The following entries cover 9 point defects in crystals that contain oxygen. Their distance to the site's neighbours and maximum atomic spin moment are calculated values, obtained with LDA in Quantum ESPRESSO.

| crystal | crystal structure | defect | mean distance to neighbours (Å) | max. spin moment of an atom (μB) |
|---|---|---|---|---|
| LaCrO3 | Pnma | 4.17% N | 1.85 | 2.1 |
| Sr2MnO4 | I4/mmm | Cr-doped, cell of 28 atoms | 1.88 | 2.1 |
| Li3Ti2Ni2O8 | C2/m | Co-doped, cell of 30 atoms | 1.89 | 1.4 |
| CaO | rock salt | 12.5% Ge | 2.60 | 0.6 |
| LaAlO3 | R-3c | 16.7% N | 1.92 | 0.5 |
| SrTiO3 | I4/mcm | 4.17% N | 1.93 | 0.4 |
| TiSi2O6 | C222 | 4.17% F | 1.75 | 0.3 |
| Na2SO4 | Fddd | 16.7% V | 1.70 | 0.1 |
| ZrO2 | P4_2/nmc | Bi-doped, cell of 24 atoms | 2.30 | 0.1 |

No crystal in the table exceeds the distance to the site's neighbours of CaO with 12.5% Ge, which is 2.60 Å, and none falls below that of Na2SO4 with 16.7% V, which is 1.70 Å. The values give no sign of a systematic link between the maximum atomic spin moment and the distance to the site's neighbours.